This table collects 12 single layers together with their work function and density of states near the Fermi level. The values come from calculations with LDA, run in Quantum ESPRESSO.

| crystal | work function (eV) | DOS within 0.2 eV of the Fermi level (states/eV per atom) |
|---|---|---|
| ReMoS4 | 4.7 | 0.48 |
| CuC2S2N2 | 5.7 | 0.23 |
| MoS2 | 5.3 | 0.40 |
| Ta3NbSe8 | 5.1 | 0.41 |
| Ta3VSe8 | 5.1 | 0.45 |
| TaVPdS6 | 5.5 | 0.68 |
| TaNbPdS6 | 5.8 | 0.16 |
| NiClO | 6.1 | 0.74 |
| VPS4 | 5.3 | 0.41 |
| ReWS4 | 4.6 | 0.46 |
| TiCl2 | 4.3 | 0.60 |
| NiPS4 | 5.3 | 0.53 |

The largest work function belongs to NiClO (6.1 eV), and the smallest to TiCl2 (4.3 eV). In this table, the density of states near the Fermi level and the work function are not related in any clear way.